The table lists effective hole mass and band gap for 6 crystals of space group P-6m2, calculated with LDA in VASP 6.6.1. LDA usually gives band gaps below the measured values.

| crystal | hole mass (mₑ) | band gap (eV) |
|---|---|---|
| B4PN3 | 0.08 | 0.3 |
| WMoTe2Se2 | 0.72 | 0.6 |
| WSeS | 0.73 | 0.9 |
| Lu2GaBiO6 | 0.95 | 1.3 |
| Lu2YGaO6 | 2.02 | 3.0 |
| La2ScAlO6 | 2.12 | 3.1 |

The band gap spans 0.3 eV (B4PN3) to 3.1 eV (La2ScAlO6). Sorting by band gap gives exactly the same order as sorting by effective hole mass, without exception. Averaged over the 3 crystals that contain oxygen, the band gap is 2.5 eV, against 0.6 eV for the remaining ones.